This table holds calculated maximum shift of a host atom, density of states near the Fermi level, outward shift of the neighbours and defect formation energy for 9 point defects in crystals that contain tantalum. The calculations were done in VASP at the LDA level.

```
crystal,crystal structure,defect,max. shift of a host atom (Å),DOS within 0.4 eV of the Fermi level (states/eV per atom),mean outward shift of neighbours (Å),defect formation energy (eV)
TaNb2N3,P-6m2,"Nb-on-Ta antisite, cell of 24 atoms",0.009,0.12,0.01,-0.03
TaNbC2,P-6m2,"Nb-on-Ta antisite, cell of 32 atoms",0.013,0.38,0.01,0.02
Ta3Nb2C5,C2/m,"C vacancy (site 1 of 3), cell of 29 atoms",0.089,0.35,0.08,0.38
TaNbRu6,P4/mmm,"Ru-on-Ta antisite, cell of 32 atoms",0.062,1.02,-0.06,1.18
TiTaAl4,Amm2,"Al vacancy (site 1 of 4), cell of 35 atoms",0.100,0.44,-0.03,1.67
Ta6CN2,P312,"C-on-N antisite (site 1 of 2), cell of 27 atoms",0.015,0.31,0.00,1.78
TiTaAl6,Cmmm,"Al vacancy (site 3 of 3), cell of 31 atoms",0.051,0.43,-0.02,2.42
TaWMoP3,P3m1,"Mo vacancy, cell of 23 atoms",0.087,0.39,-0.08,2.50
HfTaCN,R3m,"Ta vacancy, cell of 27 atoms",0.125,0.22,0.08,3.28
```

On the whole, a larger outward shift of the neighbours goes together with a lower density of states near the Fermi level in this table. One exception is the C vacancy in Ta3Nb2C5. Its outward shift of the neighbours is larger than that of the Nb-on-Ta antisite in TaNb2N3 (0.08 Å against 0.01 Å), and still its density of states near the Fermi level, at 0.35 states/eV per atom, is higher than that of the Nb-on-Ta antisite in TaNb2N3, at 0.12 states/eV per atom. We also find the tendency broken for the Al vacancy in TiTaAl4 relative to the Mo vacancy in TaWMoP3. Even though the outward shift of the neighbours of the Al vacancy in TiTaAl4 is larger (-0.03 Å, against -0.08 Å for the Mo vacancy in TaWMoP3), the computed density of states near the Fermi level of the Al vacancy in TiTaAl4, 0.44 states/eV per atom, is higher than the 0.39 states/eV per atom obtained for the Mo vacancy in TaWMoP3. The mean outward shift of the neighbours is 0.04 Å for the 4 crystals that contain carbon and -0.04 Å for all others.

All defects considered here are neutral. Their energies refer to atoms exchanged with the pure elements.